The table below lists the mean nearest-neighbour distance and work function of 10 films with (11-20) faces that contain carbon, all calculated with PBE in the unnamed code.

| crystal | crystal structure | film | mean nearest-neighbour distance (Å) | work function (eV) |
|---|---|---|---|---|
| VSi3C4(11-20) | P3m1 | 4.7 Å | 1.8315 | 4.8 |
| Ga2CO(11-20) | P3m1 | 10.0 Å | 1.9464 | 4.9 |
| HfNb2VC4(11-20) | R3m | 6.3 Å | 2.0703 | 3.8 |
| TiNb3C2N2(11-20) | P-6m2 | 7.6 Å | 2.0886 | 3.9 |
| Ta3V2WC6(11-20) | – | 9 Å, W at the surface | 2.1078 | 4.5 |
| W3PC2(11-20) | – | 9 Å, P at the surface | 2.1120 | 5.0 |
| HfTaNb2C3(11-20) | R3m | 6.3 Å | 2.1184 | 3.6 |
| HfNbCN(11-20) | R3m | 6.4 Å | 2.1188 | 3.6 |
| ScNbC2(11-20) | R-3m | 4.8 Å | 2.1743 | 3.8 |
| Ti2AlC(11-20) | P6_3/mmc | 7.7 Å | 2.2239 | 3.2 |

In most rows, mean nearest-neighbour distance and work function pull in opposite directions: a larger mean nearest-neighbour distance usually comes with a smaller work function. One pair that goes against it is W3PC2(11-20) and HfNb2VC4(11-20). Although W3PC2(11-20) has the larger mean nearest-neighbour distance, 2.1120 Å compared with 2.0703 Å, its work function of 5.0 eV is larger than the 3.8 eV of HfNb2VC4(11-20). ScNbC2(11-20) and HfTaNb2C3(11-20) also go against the trend: ScNbC2(11-20) has the larger mean nearest-neighbour distance, 2.1743 Å against 2.1184 Å, yet its work function is larger than that of HfTaNb2C3(11-20), 3.8 eV against 3.6 eV. Of all the crystals listed, Ti2AlC(11-20) has the largest mean nearest-neighbour distance (2.2239 Å) and VSi3C4(11-20) the smallest mean nearest-neighbour distance (1.8315 Å).